For 7 crystals that contain potassium, we calculated minimum direct gaps with G0W0@r2SCAN in VASP 6.6.1. The results are in the table. The structures were relaxed beforehand with r2SCAN. The column with mean atomic mass needs no calculation. The formula fixes it.

| crystal | structure | minimum direct gap (eV) | mean atomic mass (u) |
|---|---|---|---|
| KN3 | R-3m | 7.5 | 20.28 |
| KInP2S7 | C2 | 3.7 | 40.03 |
| K2TaNbO6 | Fm-3m | 3.0 | 44.80 |
| K2TaNbO6 | Cm | 3.8 | 44.80 |
| K2TaNbO6 | P4/mmm | 3.2 | 44.80 |
| K2TaNbO6 | R3m | 3.6 | 44.80 |
| K2Mg2SbP | P4mm | 2.3 | 46.59 |

A higher mean atomic mass tends to go with a smaller minimum direct gap. K2TaNbO6 (Cm) and KInP2S7 break the trend. With 44.80 u, the mean atomic mass of K2TaNbO6 (Cm) is higher than the 40.03 u of KInP2S7. The minimum direct gap of K2TaNbO6 (Cm) is larger, though: 3.8 eV against 3.7 eV. Of all crystals here, KN3 has the largest minimum direct gap (7.5 eV) and K2Mg2SbP the smallest minimum direct gap (2.3 eV). Some of these crystals exist only on paper. The calculations do not show whether they can all be made.